# Crystals that contain scandium: density of states near the Fermi level, basal-plane phonon-limited resistivity at 300 K, electron–phonon coupling constant and electron mean free path at 300 K

The table lists density of states near the Fermi level, basal-plane phonon-limited resistivity at 300 K, electron–phonon coupling constant and electron mean free path at 300 K for 12 crystals that contain scandium, calculated with PBEsol in the unnamed plane-wave code.

| crystal | structure | DOS within 0.2 eV of the Fermi level (states/eV per atom) | basal-plane phonon-limited resistivity at 300 K (μΩ cm) | electron–phonon coupling λ | electron mean free path at 300 K (nm) |
|---|---|---|---|---|---|
| ScRuGe | P-62m | 0.3 | 897.9 | 0.346 | 4.21 |
| Sc2In | P6_3/mmc | 1.4 | 109.8 | 0.380 | 2.45 |
| Sc6O | P-31m | 1.5 | 98.8 | 0.442 | 2.19 |
| ScTi2N | P6_3/mmc | 1.1 | 77.1 | 0.648 | 2.25 |
| Sc2O | I4_1/amd | 0.8 | 60.7 | 0.370 | 3.25 |
| ScTi5 | P-62m | 1.0 | 56.7 | 0.474 | 3.02 |
| Y2Sc2O | P4/mmm | 1.1 | 46.7 | 0.473 | 3.15 |
| Sc2TeSe | R-3m | 0.6 | 42.5 | 0.416 | 4.23 |
| ScHfSn | P4/nmm | 0.7 | 32.1 | 0.345 | 5.02 |
| ScHfSb | P4/nmm | 0.8 | 29.4 | 0.393 | 4.19 |
| Sc2C | R-3m | 0.8 | 28.3 | 0.201 | 5.31 |
| Sc2PSe | R-3m | 0.4 | 14.3 | 0.257 | 9.42 |

A shorter electron mean free path at 300 K is mostly found in crystals whose density of states near the Fermi level is higher. Sc2C does not fit this trend. Its density of states near the Fermi level is higher than that of ScRuGe (0.8 states/eV per atom against 0.3 states/eV per atom), yet its electron mean free path at 300 K is longer (5.31 nm against 4.21 nm).